Substitution energy and maximum atomic spin moment of ruthenium-doped crystals

The following table holds calculated substitution energy and maximum atomic spin moment for 16 ruthenium-doped crystals. We run all calculations with r2SCAN in VASP.

```
crystal     crystal structure                      defect  substitution energy (eV)  max. spin moment of an atom (μB)
Fe6Si                    R-3m  Ru-doped, cell of 28 atoms                       0.4                              2.69
GaCuSe2                 I-42d  Ru-doped, cell of 32 atoms                       2.4                              0.81
SrTiO3                 I4/mcm  Ru-doped, cell of 40 atoms                       7.0                              1.45
AlFe3                   Fm-3m  Ru-doped, cell of 32 atoms                       0.2                              2.65
HfSiO4               I4_1/amd  Ru-doped, cell of 48 atoms                      11.2                              2.95
ZnTe              zinc blende  Ru-doped, cell of 32 atoms                       2.9                              1.47
KNbO3                     R3m  Ru-doped, cell of 35 atoms                       7.1                              1.88
MgRh2O4                spinel  Ru-doped, cell of 28 atoms                       0.3                              0.83
GaInP2                     Cm  Ru-doped, cell of 32 atoms                       1.7                              0.45
Cu2O                    Pn-3m  Ru-doped, cell of 24 atoms                       1.9                              1.90
FeCo2Si               Heusler  Ru-doped, cell of 32 atoms                       0.1                              3.10
AlGa2InAs4                R3m  Ru-doped, cell of 48 atoms                       2.2                              0.62
Re2MoSe4                   P1  Ru-doped, cell of 28 atoms                       0.7                              0.52
Fe2CoGe                 F-43m  Ru-doped, cell of 32 atoms                       0.8                              2.83
CuSbS2                   Pnma  Ru-doped, cell of 32 atoms                       1.9                              0.66
GaN               zinc blende  Ru-doped, cell of 32 atoms                       4.8                              0.57
```

- Across the table, substitution energy and maximum atomic spin moment vary without a clear pattern between them.
- For substitution energy, the values run between 0.1 eV for Ru-doped FeCo2Si and 11.2 eV for Ru-doped HfSiO4.
- The 5 crystals that contain oxygen have a mean substitution energy of 5.5 eV, the others one of 1.6 eV.

The defects are neutral, and their energies refer to atoms exchanged with the pure elements.